# Point defects in crystals that contain selenium: computed change in volume per atom and distance to the site's neighbours

The change in volume per atom and distance to the site's neighbours of 14 point defects in crystals that contain selenium, calculated at the r2SCAN+D3(BJ) level with the unnamed plane-wave code, are listed in the table.

| crystal | crystal structure | defect | change in volume (%) | mean distance to neighbours (Å) |
|---|---|---|---|---|
| AuSe | C2/m | P-doped, cell of 24 atoms | -1.476 | 2.3619 |
| ReWMo2Se8 | Imm2 | 6.25% P | -2.241 | 2.4148 |
| TaSe2 | P6_3/mmc | P-doped, cell of 36 atoms | -0.567 | 2.4390 |
| GaSe | P6_3/mmc | Al-doped, cell of 32 atoms | -0.121 | 2.4419 |
| Cu2ZnSnSe4 | I-4 | As-doped, cell of 40 atoms | -0.463 | 2.5296 |
| SrYCuSe3 | Cmcm | 25% Pd | 0.232 | 2.5752 |
| ZrSnSe2S2 | P2/m | P-doped, cell of 24 atoms | -1.655 | 2.6042 |
| TiSe2 | CdI2 type | 25% Hf | 4.196 | 2.6317 |
| HfSe2 | CdI2 type | Cl-doped, cell of 27 atoms | -0.750 | 2.6933 |
| W2Mo2Te5Se3 | Pm | 10% Sb | -1.200 | 2.7385 |
| Hf2TeSeS2 | P3m1 | Y-doped, cell of 24 atoms | 0.544 | 2.7407 |
| WMoTe2Se2 | P3m1 | Sb-doped, cell of 24 atoms | 3.479 | 2.8542 |
| InSe | P-6m2 | 25% Y | 3.958 | 2.8638 |
| WTeSe | P-6m2 | Bi-doped, cell of 24 atoms | 6.249 | 3.0260 |

The upper end of the change in volume per atom range is occupied by Bi-doped WTeSe (6.249 %) and the lower end by ReWMo2Se8 with 6.25% P (-2.241 %). In most cases, the change in volume per atom is larger where the distance to the site's neighbours is larger. One counterexample is found in P-doped ZrSnSe2S2, whose distance to the site's neighbours is larger than that of P-doped TaSe2 (2.6042 Å against 2.4390 Å) while its change in volume per atom is smaller (-1.655 % against -0.567 %).